## Project table of crystals of space group P-6m2 that contain gold with minimum optical phonon frequency, maximum zone-centre phonon frequency without LO shift and density

The table below lists the minimum optical phonon frequency, maximum zone-centre phonon frequency without LO shift and density of 16 crystals of space group P-6m2 that contain gold, all calculated with PET-OMat-S in UPET 0.3.1.

```
crystal     min. optical phonon at Γ (cm⁻¹)  max. phonon at Γ, no LO shift (cm⁻¹)  density (g/cm³)
V2CuAuS4                              40.58                                   479              6.1
V2CuAuTe4                             17.29                                   262              6.5
V2CuAuSe4                             23.52                                   359              7.3
K3Au3Bi2                             -72.43                                   199              7.4
Cu2AuSn                               83.78                                   232             10.1
In2Cu2AgAu                           -47.85                                   172             10.2
In2NiCu2Au                           -55.42                                   193             10.3
AlAu2Sn                               38.57                                   182             10.5
In2Ni2AgAu                           -54.40                                   193             10.6
Ag2AuSn                               36.14                                   139             11.0
InCuAu                               -38.64                                   170             11.6
Cu3Au3Sn2                             13.83                                   186             12.1
Ga2Ag3Au3                            -27.90                                   154             12.4
InAgAu3Bi                            -28.45                                   137             13.2
Au3Sb                                 34.16                                   131             14.6
AgAu4Sn                              -36.55                                   132             14.6
```

Knowing the density of a crystal here does not tell you much about its minimum optical phonon frequency. Although Cu2AuSn and In2NiCu2Au are close in density (10.1 g/cm³ and 10.3 g/cm³), they are well apart in minimum optical phonon frequency (83.78 cm⁻¹ and -55.42 cm⁻¹). The table lists imaginary phonon frequencies as negative values. Where one occurs, the structure cannot be taken as stable in the form given.